# Calculated mean nearest-neighbour distance and density of states near the Fermi level of films that contain germanium

Listed: mean nearest-neighbour distance and density of states near the Fermi level of 12 films that contain germanium. All values were calculated with PBE in Quantum ESPRESSO 7.5.

<table>
<tr><th>crystal</th><th>crystal structure</th><th>film</th><th>mean nearest-neighbour distance (Å)</th><th>DOS within 0.2 eV of the Fermi level (states/eV per atom)</th></tr>
<tr><td>SiGePb4(101)</td><td>P4/mmm</td><td>16.6 Å</td><td>3.0434</td><td>0.5</td></tr>
<tr><td>GeSn(010)</td><td>Fmmm</td><td>10.9 Å</td><td>2.7473</td><td>0.5</td></tr>
<tr><td>MoGe2(101)</td><td>I4/mmm</td><td>12.4 Å</td><td>2.6620</td><td>0.5</td></tr>
<tr><td>WMoSi2GeSn(100)</td><td>–</td><td>8 Å, Sn at the surface</td><td>2.6324</td><td>0.6</td></tr>
<tr><td>Ta2NbGe6(001)</td><td>C222</td><td>13.6 Å</td><td>2.6207</td><td>0.6</td></tr>
<tr><td>WSiGe(100)</td><td>I4mm</td><td>8.2 Å</td><td>2.5969</td><td>0.6</td></tr>
<tr><td>RbRu2Ge2(010)</td><td>Fddd</td><td>10.6 Å</td><td>2.5884</td><td>0.6</td></tr>
<tr><td>WMoSi2Ge2(010)</td><td>Cmmm</td><td>4.0 Å</td><td>2.5623</td><td>1.1</td></tr>
<tr><td>PtGe(100)</td><td>Pnma</td><td>5.8 Å</td><td>2.5036</td><td>0.6</td></tr>
<tr><td>Ni3Si2Ge(001)</td><td>Pmmn</td><td>4.8 Å</td><td>2.3185</td><td>0.5</td></tr>
<tr><td>Ni2SiGe(010)</td><td>P2_1/m</td><td>3.4 Å</td><td>2.2568</td><td>0.6</td></tr>
<tr><td>Ti3GeO2(10-10)</td><td>–</td><td>10 Å, Ge at the surface</td><td>2.1229</td><td>0.5</td></tr>
</table>

The mean nearest-neighbour distance ranges from 2.1229 Å for Ti3GeO2(10-10) to 3.0434 Å for SiGePb4(101). No clear relation between the density of states near the Fermi level and the mean nearest-neighbour distance is seen in this table.